**The longitudinal speed of sound and lattice parameter a of crystals with the zinc-blende structure**

The table below lists the longitudinal speed of sound and lattice parameter a of 8 crystals with the zinc-blende structure, all calculated with PET-OMat-S in UPET 0.3.1.

| crystal | longitudinal speed of sound (km/s) | a (Å) |
|---|---|---|
| AlN | 10.575 | 4.4019 |
| GeC | 7.817 | 4.6031 |
| ScN | 7.819 | 4.8953 |
| CuSe | 3.811 | 5.4927 |
| GeSn | 3.870 | 6.2140 |
| GaBi | 2.975 | 6.4722 |
| HgTe | 2.840 | 6.6690 |
| InBi | 2.518 | 6.8634 |

Of all the crystals in the table, AlN has the highest longitudinal speed of sound at 10.575 km/s, while InBi has the lowest longitudinal speed of sound at 2.518 km/s. On the whole, crystals with a larger lattice parameter a have a lower longitudinal speed of sound, though not every pair follows this. Not every crystal fits, though. ScN has a larger lattice parameter a than GeC (4.8953 Å against 4.6031 Å), yet a higher longitudinal speed of sound (7.819 km/s against 7.817 km/s).